Band gap, ionisation energy and electron affinity of films that contain potassium

The table lists 13 films that contain potassium. For each one it gives the band gap, ionisation energy and electron affinity. All values were calculated with HSE06 in VASP 6.6.1. The structures used here come from an earlier relaxation with PBEsol, which is another method.

| crystal | crystal structure | film | band gap (eV) | ionisation energy (eV) | electron affinity (eV) |
|---|---|---|---|---|---|
| CsKZn2P2(11-20) | – | 8 Å, Cs at the surface | 1.96 | 3.40 | 1.44 |
| KScO2(11-20) | R-3m | 8.0 Å | 3.52 | 4.60 | 1.08 |
| KMg3In2Bi3(100) | – | 7 Å, In at the surface | 0.50 | 4.72 | 4.22 |
| KHS(010) | P2_1/m | 12.2 Å | 4.22 | 5.66 | 1.44 |
| K3Ca3Se2C3O7F3(11-20) | – | 8 Å, Se at the surface | 3.73 | 5.70 | 1.96 |
| KNaI2(11-20) | R-3m | 9.4 Å | 4.42 | 6.24 | 1.82 |
| KI(001) | – | 10 Å, K at the surface | 5.01 | 6.41 | 1.40 |
| KCaCO3F(11-20) | P-6m2 | 12.7 Å | 5.62 | 7.08 | 1.46 |
| KCl(001) | rock salt | 6.2 Å | 6.15 | 7.21 | 1.06 |
| KTi2AlO6(110) | Amm2 | 4.3 Å | 4.86 | 7.39 | 2.53 |
| KNa2Cl3(010) | Immm | 11.8 Å | 6.23 | 7.40 | 1.18 |
| KF(001) | rock salt | 5.3 Å | 6.62 | 7.48 | 0.86 |
| K2NaF3(110) | – | 11 Å, Na at the surface | 6.49 | 7.80 | 1.32 |

As a rule, a higher ionisation energy comes with a larger band gap. There may be exceptions. The trend is not strict. For KTi2AlO6(110) the ionisation energy is 7.39 eV, for KCaCO3F(11-20) it is 7.08 eV. So KTi2AlO6(110) has the higher ionisation energy. But the band gap of KTi2AlO6(110) (4.86 eV) is smaller than that of KCaCO3F(11-20) (5.62 eV). KF(001) has the largest band gap in the table, with 6.62 eV. KMg3In2Bi3(100) has the smallest band gap, with 0.50 eV.